The table lists the density of states near the Fermi level, maximum shift of a host atom and defect formation energy of 10 point defects in crystals that contain niobium. All values were calculated with PBEsol in Quantum ESPRESSO 7.5.

```
crystal    crystal structure                                                                defect  DOS within 0.4 eV of the Fermi level (states/eV per atom)  max. shift of a host atom (Å)  defect formation energy (eV)
TaNbCN                   R3m                                   Ta-on-Nb antisite, cell of 28 atoms                                                      0.307                            0.0                           0.1
TaNbN2                 P-6m2                                      H interstitial, cell of 37 atoms                                                      0.153                            0.1                           1.0
ZrNb3C2N2               P3m1                   C vacancy (next to 3 Nb and 3 Zr), cell of 31 atoms                                                      0.391                            0.1                           1.5
HfNb2CN2               P-3m1                                   Nb-on-Hf antisite, cell of 24 atoms                                                      0.379                            0.1                           1.5
NbAlWC                P6_3mc                                           W vacancy, cell of 31 atoms                                                      0.364                            0.1                           1.7
Ti4NbN5                 C2/m                   N vacancy (next to 1 Nb and 5 Ti), cell of 29 atoms                                                      0.427                            0.1                           2.7
HfNbCN                P4/mmm  N vacancy, +1.5% biaxial strain in the (001) plane, cell of 31 atoms                                                      0.360                            0.1                           3.3
Ta2NbIr              Heusler                                          Ta vacancy, cell of 31 atoms                                                      0.649                            0.1                           3.4
NbSi2                 P6_222                                          Nb vacancy, cell of 26 atoms                                                      0.325                            0.2                           4.1
TaNbC2                 P-6m2                                     Ta interstitial, cell of 33 atoms                                                      0.386                            0.2                           4.6
```

Of all entries, the Ta interstitial in TaNbC2 has the highest defect formation energy: 4.6 eV. At the other end is the Ta-on-Nb antisite in TaNbCN, with 0.1 eV. The defect formation energy and the maximum shift of a host atom tend to rise together. A higher defect formation energy usually comes with a larger maximum shift of a host atom.

Defect energies here are for neutral defects. Atoms are exchanged with the pure elements.